**Values of mean nearest-neighbour distance and surface energy for films with (110) faces**

Below are 11 films with (110) faces with their mean nearest-neighbour distance and surface energy. All values were calculated with MEAM using LAMMPS.

| crystal | crystal structure | film | mean nearest-neighbour distance (Å) | surface energy (J/m²) |
|---|---|---|---|---|
| Ir(110) | fcc | 8.2 Å | 2.71 | 3.06 |
| AlNi(110) | CsCl type | 10.1 Å | 2.49 | 1.65 |
| Cu(110) | fcc | 9.0 Å | 2.49 | 1.41 |
| NiCu(110) | P4/mmm | 5.2 Å | 2.48 | 1.58 |
| AlPd(110) | P2_13 | 13.7 Å | 2.48 | 1.54 |
| MnCo2Ni(110) | Pmm2 | 8.2 Å | 2.45 | 1.65 |
| Fe3CoNi2(110) | Pmmm | 6.2 Å | 2.45 | 2.01 |
| Co5Pd(110) | P4/mmm | 7.2 Å | 2.41 | 2.18 |
| CoCu2(110) | I4/mmm | 3.5 Å | 2.41 | 1.51 |
| MnCo3(110) | P4/mmm | 5.9 Å | 2.39 | 1.89 |
| FeCo2Ni2(110) | I4/mmm | 3.5 Å | 2.37 | 2.08 |

Knowing the mean nearest-neighbour distance of a crystal here doesn't tell you much about its surface energy. Among these, Ir(110) has the largest mean nearest-neighbour distance (2.71 Å) and FeCo2Ni2(110) has the smallest mean nearest-neighbour distance (2.37 Å).